Computed band gap and effective electron mass of crystals that contain indium

Calculations with PBE+D3(BJ) in CP2K 2026.2 gave band gap and effective electron mass for 10 crystals that contain indium. The table collects the results. The structures used here come from an earlier relaxation with r2SCAN. Measured band gaps are usually larger than those from PBE+D3(BJ). Calculations of this kind do not show whether all of these crystals can be made. Some of them exist only on paper.

| crystal | structure | band gap (eV) | electron mass (mₑ) |
|---|---|---|---|
| NaSrIn3P4 | P-43m | 0.312 | 0.05 |
| MgAlInO4 | Imma | 2.668 | 0.30 |
| AlGaInSb3 | Cc | 0.355 | 0.02 |
| GaIn2AsP2 | Cm | 0.387 | 0.04 |
| AlGa2In3As2P4 | Cm | 0.681 | 0.07 |
| InBr3 | R-3c | 1.167 | 0.31 |
| InCl3 | R-3c | 2.016 | 0.42 |
| In2Ge2O7 | Fd-3m | 1.363 | 0.19 |
| LiInS2 | I-42d | 2.212 | 0.30 |
| LiInTe2 | I-42d | 1.387 | 0.17 |

The effective electron mass ranges from 0.02 mₑ for AlGaInSb3 to 0.42 mₑ for InCl3. The effective electron mass and the band gap tend to rise together in this table. The tendency fails for InBr3 and LiInTe2. The effective electron mass is 0.31 mₑ for InBr3 and 0.17 mₑ for LiInTe2. The band gap is 1.167 eV for InBr3 and 1.387 eV for LiInTe2, so that of InBr3 is smaller.